Table of maximum atomic spin moment and density of states near the Fermi level for point defects in crystals that contain manganese

The table lists the maximum atomic spin moment and density of states near the Fermi level of 13 point defects in crystals that contain manganese, calculated with PBE in SIESTA. The geometries come from an earlier relaxation with PBEsol.

```
crystal	crystal structure	defect	max. spin moment of an atom (μB)	DOS within 0.4 eV of the Fermi level (states/eV per atom)
KMnAs	P4/nmm	K vacancy, cell of 23 atoms	3.776	0.2
MnS2	Fd-3m	25% Cr	2.893	0.4
MnGa	P4/mmm	12.5% Mo, +1.5% biaxial strain in the (001) plane	2.654	0.6
Mn2AlB2	Cmmm	20% Pb	0.498	0.6
MnCoNi3Pt3	P4mm	16.7% Fe	3.518	1.0
MnAlGe	P4/nmm	25% Mg	2.239	0.5
Mn2ZnTe3	P-3m1	Mn-on-Te antisite (next to 3 Mn and 3 Zn), cell of 24 atoms	3.977	0.6
MnSi	P2_13	25% Zn	1.493	0.7
Nb4MnC2S4	P2/m	25% Br	3.816	0.4
MnNi9Pt2	Cmmm	Ag-doped, cell of 24 atoms	3.330	1.3
Mn2Co3Au3	P-4m2	16.7% Ni	3.683	0.7
MnB2	P6/mmm	H interstitial, cell of 25 atoms	2.325	0.3
Ba2MnFeO6	P4/mmm	8.33% F	3.092	0.3
```

The largest maximum atomic spin moment in the table belongs to the Mn-on-Te antisite in Mn2ZnTe3 (3.977 μB), the smallest to Mn2AlB2 with 20% Pb (0.498 μB). Sorting by maximum atomic spin moment gives no consistent order in density of states near the Fermi level.